### Elastic constant C12 and formation energy for a set of crystals of four elements

The elastic constant C12 and formation energy of 11 crystals of four elements were obtained from PET-OMat-S calculations run in UPET 0.3.1, and the results are tabulated here.

| crystal | structure | C12 (GPa) | formation energy (eV/atom) |
|---|---|---|---|
| GaB2SbAs2 | I-4m2 | 26.9 | 0.1475 |
| Cu2HgSiSe4 | I-4 | 45.8 | -0.2611 |
| MgScTlAg | F-43m | 51.8 | -0.2505 |
| MnFeCo3Pt3 | R-3m | 104.8 | -0.1145 |
| Ba2TaBiS6 | R-3 | 61.1 | -1.2380 |
| Si3Ge2PbC2 | P3m1 | 57.0 | 0.5964 |
| Mn2GaCoN | P4/mmm | 136.2 | -0.2993 |
| Zr2NiRuSi2 | R-3m | 109.6 | -0.3493 |
| FeCoNi3Pt3 | P-4m2 | 145.8 | -0.1304 |
| ZrNb3C2N2 | P3m1 | 150.7 | -0.9101 |
| La2CdP2Te | P-6m2 | 32.7 | -1.0299 |

In this set of crystals, the elastic constant C12 gave no clear indication of the formation energy. The elastic constant C12 ranged from 26.9 GPa for GaB2SbAs2 to 150.7 GPa for ZrNb3C2N2. These calculations did not establish that all of the crystals can be made. Some of them have been described only on paper.